Results for films with (001) faces: mean nearest-neighbour distance and surface energy

The 13 films with (001) faces in the table below were calculated with PET-OMat-S in UPET 0.3.1, and for each we give the mean nearest-neighbour distance and surface energy.

\begin{tabular}{lrrrr}
\hline
crystal & crystal structure & film & mean nearest-neighbour distance (Å) & surface energy (J/m²) \\
\hline
LiO2(001) & Pnnm & 6.6 Å & 1.574 & 0.328 \\
YVO4(001) & I4\_1/a & 5.6 Å & 1.831 & 0.598 \\
ZrHfO4(001) & P2\_1/c & 5.4 Å & 1.968 & 1.202 \\
Mg2ZnO3(001) & Immm & 9.0 Å & 2.055 & 2.014 \\
CoMo2S4(001) & C2/m & 16.1 Å & 2.281 & 1.817 \\
FeSi(001) & P2\_13 & 6.7 Å & 2.308 & 2.204 \\
CoIrSi2(001) & P2\_1 & 13.7 Å & 2.355 & 1.402 \\
AlCoRu(001) & Cmcm & 8.5 Å & 2.449 & 1.747 \\
Fe(001) & bcc & 7.2 Å & 2.453 & 2.668 \\
TiSi2(001) & Fddd & 10.6 Å & 2.519 & 1.706 \\
Ni2Pd(001) & C2/c & 8.4 Å & 2.523 & 1.645 \\
Al2CuAg2(001) & C2/m & 9.3 Å & 2.671 & 0.959 \\
GeTe(001) & P4/nmm & 17.7 Å & 2.818 & 0.096 \\
\hline
\end{tabular}

The surface energy and the mean nearest-neighbour distance vary largely independently of each other across the table. Looking at the mean nearest-neighbour distance, the largest value belongs to GeTe(001) (2.818 Å) and the smallest to LiO2(001) (1.574 Å).